Crystals that contain cadmium: minimum optical phonon frequency, mean nearest-neighbour distance, density and maximum zone-centre phonon frequency without LO shift

The values in this table are minimum optical phonon frequency, mean nearest-neighbour distance, density and maximum zone-centre phonon frequency without LO shift for 8 crystals that contain cadmium, calculated in UPET at the PET-OMat-S level.

```
crystal,min. optical phonon at Γ (cm⁻¹),mean nearest-neighbour distance (Å),density (g/cm³),"max. phonon at Γ, no LO shift (cm⁻¹)"
Cd2Co3Ni3N2 (P4mm),97.4,2.081,8.8,581.08
Zr3Cd2Ag3 (Pmm2),-55.7,3.000,8.3,178.03
Li2CdAg (F-43m),112.4,2.855,5.4,328.51
BeCd2Se3 (Cc),42.1,2.396,5.2,451.33
Cd3Pb2SeS4 (Imm2),-31.5,2.678,5.2,252.99
Cd2TeS (P3m1),34.1,2.648,5.1,240.01
CdS (wurtzite),43.9,2.570,4.6,281.33
Al7Cd (P4/mmm),89.8,2.847,3.6,289.02
```

The minimum optical phonon frequency is highest for Li2CdAg, with 112.4 cm⁻¹, and lowest for Zr3Cd2Ag3, with −55.7 cm⁻¹. Crystals with a higher minimum optical phonon frequency tend to have a higher maximum zone-centre phonon frequency without LO shift as well, though this is a tendency rather than a strict rule. An example that does not fit is Al7Cd against BeCd2Se3: 89.8 cm⁻¹ against 42.1 cm⁻¹ in minimum optical phonon frequency, but 289.02 cm⁻¹ against 451.33 cm⁻¹ in maximum zone-centre phonon frequency without LO shift, so the maximum zone-centre phonon frequency without LO shift of Al7Cd is lower.

A quick note on reading the phonon table: imaginary frequencies are listed as negative numbers, and any one of them means the structure isn't stable in this form.